### Exercise: mean nearest-neighbour distance, minimum direct gap and effective electron mass for crystals of four elements

This exercise uses 11 crystals of four elements. Their mean nearest-neighbour distance, minimum direct gap and effective electron mass come from calculations with r2SCAN+D3(BJ) in VASP.

```
crystal              mean nearest-neighbour distance (Å)  minimum direct gap (eV)  electron mass (mₑ)
Mg2Sc2Te2S3 (P-3m1)                               2.5500                     2.11                2.13
InB3As2N2 (Imm2)                                  1.7754                     1.24                0.72
HfSn2SeS5 (P3m1)                                  2.5750                     1.60                0.49
Mg3PbSe2S2 (Cmmm)                                 2.6783                     2.55                0.33
RbMg2AsSe (I-4m2)                                 2.6582                     1.13                0.18
BiSbTe2Se (Pm)                                    2.9214                     0.41                0.17
InBPN (R3m)                                       1.8111                     0.32                0.16
Ga2In2Se3S (P3m1)                                 2.5188                     1.08                0.16
In6Te2Se3S (Cm)                                   2.6518                     0.84                0.14
ZnCd5Se3S3 (P3m1)                                 2.5241                     1.19                0.13
Cd5HgSe3S3 (P3m1)                                 2.5662                     0.77                0.10
```

Of all the crystals, Mg3PbSe2S2 has the largest minimum direct gap. It is 2.55 eV. At the other end stands InBPN, with 0.32 eV. Sort the crystals by minimum direct gap. The effective electron mass then mostly grows as well. So a larger minimum direct gap tends to mean a larger effective electron mass. Compare ZnCd5Se3S3 and BiSbTe2Se. The minimum direct gap is larger for ZnCd5Se3S3, 1.19 eV against 0.41 eV. Still, the effective electron mass of ZnCd5Se3S3 is smaller, 0.13 mₑ against 0.17 mₑ. Now group the crystals. Those that contain magnesium number 3. Their minimum direct gap averages 1.93 eV, against 0.93 eV for the others. These calculations do not show whether all of these crystals can be made. Some exist only on paper.